Calculated density and mean nearest-neighbour distance for crystals of space group P6_3/mmc

Here we compare density and mean nearest-neighbour distance for 8 crystals of space group P6_3/mmc. The values come from calculations with PBEsol+D3(BJ), run in VASP 6.6.1. The calculations do not give the mean atomic mass. It follows directly from the formula.

```
crystal,density (g/cm³),mean atomic mass (u),mean nearest-neighbour distance (Å)
Cu,9.7,64,2.48
InTe,6.1,121,2.78
InSe,5.8,97,2.63
GaSe,5.4,74,2.43
MgI2,4.0,93,2.79
MgBr2,3.4,61,2.56
MgF2,2.7,21,1.91
MgCl2,2.1,32,2.39
```

There is a tendency here. Crystals with a larger mean nearest-neighbour distance mostly show a higher mean atomic mass too. Not every crystal fits. MgBr2 has a larger mean nearest-neighbour distance than GaSe (2.56 Å against 2.43 Å), but a lower mean atomic mass (61 u against 74 u). Of all the crystals here, MgI2 has the largest mean nearest-neighbour distance. Its value is 2.79 Å. The smallest mean nearest-neighbour distance is that of MgF2, 1.91 Å.